Crystals of space group P1: band gap and formation energy

We ran r2SCAN calculations in GPAW for 10 crystals of space group P1. The table shows the resulting band gap and formation energy. Note the difference: the mean atomic mass is not computed. It is fixed by the formula.

| crystal | mean atomic mass (u) | band gap (eV) | formation energy (eV/atom) |
|---|---|---|---|
| Li4SiGeS6 | 27 | 3.024 | -1.13 |
| SiGeSO3 | 30 | 4.237 | -1.84 |
| HfSi2GeO8 | 36 | 4.533 | -2.72 |
| Al4In2WO12 | 38 | 3.232 | -2.57 |
| ZnCd3Si2Ge2O12 | 40 | 2.772 | -1.82 |
| GaAlAs2 | 62 | 1.499 | -0.54 |
| MgGeSbAs | 73 | 0.000 | -0.17 |
| Si3Ge5SnPb | 77 | 0.485 | 0.09 |
| Zn2Sn2SbAsP2 | 78 | 0.506 | -0.22 |
| Zr3HfSe8 | 90 | 0.689 | -1.46 |

The band gap spans from 0.000 eV for MgGeSbAs to 4.533 eV for HfSi2GeO8. As a rule, a larger band gap comes with a lower formation energy. There may be exceptions. Take Li4SiGeS6 and ZnCd3Si2Ge2O12. The band gap of Li4SiGeS6 is larger (3.024 eV vs. 2.772 eV), but its formation energy is higher (-1.13 eV/atom vs. -1.82 eV/atom). This goes against the trend.